We calculated the lattice parameter a and formation energy of 7 crystals of space group P4_2/mnm that contain phosphorus with PBE, using VASP 6.6.1. The table shows the results. The column for mean atomic mass follows from the formula of each crystal and does not depend on the calculations.

| crystal | a (Å) | formation energy (eV/atom) | mean atomic mass (u) |
|---|---|---|---|
| DyNi4P2 | 7.07 | -0.842 | 65.6 |
| TbNi4P2 | 7.09 | -0.836 | 65.1 |
| ZrNi4P2 | 6.93 | -0.820 | 55.4 |
| SmV4P2 | 7.94 | -0.741 | 59.4 |
| TmMn4P2 | 6.95 | -0.713 | 64.4 |
| ZrCr4P2 | 6.89 | -0.617 | 51.6 |
| ScCr4P2 | 6.84 | -0.578 | 45.0 |

The largest lattice parameter a belongs to SmV4P2, at 7.94 Å, while ScCr4P2 has the smallest, at 6.84 Å. As a tendency, the lattice parameter a increases with the mean atomic mass, so crystals with a higher mean atomic mass mostly show a larger lattice parameter a. Compared with SmV4P2, DyNi4P2 has a higher mean atomic mass (65.6 u against 59.4 u) but a smaller lattice parameter a (7.07 Å against 7.94 Å), which runs against the trend.